Below are the Debye temperature, shear modulus and lattice parameter a for 8 crystals with the half-Heusler structure. I obtained every value from MACE-MPA-0 calculations run in MACE.

```
crystal	elastic Debye temperature (K)	shear modulus (GPa)	a (Å)
LiInSn	150.78	9.1	6.769
NaAlGe	290.03	18.5	6.387
ScAlAu	210.21	21.1	6.339
LiInSi	313.57	27.1	6.254
NbRuSi	451.14	85.8	5.971
TiIrAs	269.17	42.7	5.964
PtRhSi	343.78	77.5	5.655
NiMoSi	364.38	48.6	5.593
```

On the whole, a lower shear modulus is mostly found in the crystals whose lattice parameter a is larger. The trend fails for NbRuSi and NiMoSi. NbRuSi leads in lattice parameter a, 5.971 Å to 5.593 Å, and yet its shear modulus of 85.8 GPa is higher than the 48.6 GPa of NiMoSi. The mean lattice parameter a differs between the two groups, at 5.868 Å for the 4 crystals that contain silicon and 6.365 Å for all others.